**Calculated mean nearest-neighbour distance and density of crystals that contain oxygen**

Using LAK in VASP, the mean nearest-neighbour distance and density were calculated for 14 crystals that contain oxygen, and these values make up the table below. The column for mean atomic mass follows from the formula alone and is therefore not a calculated result.

\begin{tabular}{lrrrr}
\hline
crystal & structure & mean atomic mass (u) & mean nearest-neighbour distance (Å) & density (g/cm³) \\
\hline
BaSrTi2O6 & P4/mmm & 41.7 & 2.147 & 5.449 \\
BaSrScNbO6 & R3 & 45.9 & 2.175 & 5.410 \\
SiO2 & P3\_121 & 20.0 & 1.610 & 2.653 \\
ZrSiO4 & P321 & 30.6 & 1.756 & 2.509 \\
SnO2 & P4\_2/nmc & 50.2 & 2.030 & 7.101 \\
Ca2TiSnO6 & Fm-3m & 34.3 & 2.122 & 4.582 \\
V2MoO8 & Cmm2 & 29.6 & 1.738 & 3.710 \\
AlGaO3 & cubic perovskite & 28.9 & 1.976 & 4.944 \\
LaLuAl2O6 & Imm2 & 46.4 & 1.989 & 7.219 \\
GeO2 & rutile & 34.9 & 1.897 & 6.038 \\
CoSbO3 & P4mm & 45.7 & 1.963 & 6.674 \\
SnSiO4 & P2 & 35.1 & 1.713 & 4.131 \\
LuYAl2O6 & R32 & 41.4 & 1.962 & 6.763 \\
LuNbO4 & P-4m2 & 55.3 & 2.102 & 7.881 \\
\hline
\end{tabular}

- There is a tendency in the table for a higher density to go together with a higher mean atomic mass, even if not every crystal fits it.
- One exception can be seen when comparing LuYAl2O6 with BaSrScNbO6. Although LuYAl2O6 has the higher density (6.763 g/cm³ against 5.410 g/cm³), its mean atomic mass of 41.4 u is lower than that of BaSrScNbO6, which is 45.9 u.
- It may seem surprising that BaSrScNbO6 is less dense than LuYAl2O6 even though its atoms are heavier. The explanation is that each atom of BaSrScNbO6 occupies 14.082 Å³, against 10.162 Å³ for LuYAl2O6, and since density is mean atomic mass over volume per atom, the extra space more than makes up for the heavier atoms.
- The two ends of the range of density are LuNbO4, with the highest density of 7.881 g/cm³, and ZrSiO4, with the lowest density of 2.509 g/cm³.
- The 3 crystals that contain silicon have a mean density of 3.098 g/cm³, compared with 5.979 g/cm³ for the rest.